For 10 crystals that contain zinc, I calculated band gaps with PBEsol+U in VASP, and the table collects them. All calculations start from structures already relaxed with r2SCAN. Keep in mind that the mean atomic mass is simply worked out from the formula.

| crystal | structure | mean atomic mass (u) | band gap (eV) |
|---|---|---|---|
| ZnS | R3m | 49 | 2.5 |
| MgZnSeS | P3m1 | 50 | 2.1 |
| Zr2TiZn3N6 | P31m | 43 | 1.8 |
| ZnBeTe2 | P-4m2 | 82 | 1.8 |
| ZnO | R3m | 41 | 1.3 |
| ZnCdSe2 | Pmc2_1 | 84 | 0.9 |
| CaZn2P2 | P-3m1 | 47 | 0.8 |
| MgZnCdO3 | Cm | 42 | 0.8 |
| Zn6Te3Se2S | P3m1 | 80 | 0.7 |
| Sc4MnZnSe8 | F-43m | 67 | 0.3 |

Comparing mean atomic mass with band gap across the table, I don't see a clear pattern. The 3 crystals that contain sulfur have a mean band gap of 1.8 eV, the others one of 1.1 eV.